Results for crystals that contain niobium: mean nearest-neighbour distance and formation energy

The table lists the mean nearest-neighbour distance and formation energy of 19 crystals that contain niobium, calculated with PBEsol in VASP 6.6.1.

```
crystal              mean nearest-neighbour distance (Å)  formation energy (eV/atom)
NbCrO4 (Cmcm)                                     1.8618                      -2.326
Ta2NbMoC4 (C2/m)                                  2.1913                      -0.483
Sr2NbAlO6 (I4/m)                                  2.0728                      -3.147
Nb2Al3C4 (P6_3/mmc)                               2.0514                      -0.311
BaLiTiNbO6 (F-43m)                                2.1304                      -2.884
TiNb2VS8 (C2/m)                                   2.3593                      -1.000
KLaNbBiO6 (F-43m)                                 2.1986                      -2.290
YNbNi2Sn2 (R3m)                                   2.5411                      -0.567
TiTa2NbN4 (P2/m)                                  2.1552                      -1.350
NbVMn2O7 (Cm)                                     1.8351                      -2.181
Ta2Nb3V2C7 (R3m)                                  2.1653                      -0.586
Ba3NbRhO7 (I4mm)                                  2.1635                      -2.491
Nb2VN3 (C2/m)                                     2.1059                      -1.188
Nb2W2Si7Ge (Pm)                                   2.6292                      -0.470
TaNb2Ru9 (P-3m1)                                  2.7222                      -0.144
Nb2O5 (Pmmn)                                      1.8618                      -2.758
TaNbW5Mo (R3m)                                    2.7242                      -0.072
Nb4W3 (R3m)                                       2.7361                       0.355
NbWSiGe (Pmm2)                                    2.5607                      -0.172
```

As a rule, the formation energy is higher for the crystals whose mean nearest-neighbour distance is larger. The tendency does not hold for KLaNbBiO6 and Nb2Al3C4. Although KLaNbBiO6 has the larger mean nearest-neighbour distance, 2.1986 Å against 2.0514 Å, its formation energy of -2.290 eV/atom is lower than the -0.311 eV/atom of Nb2Al3C4.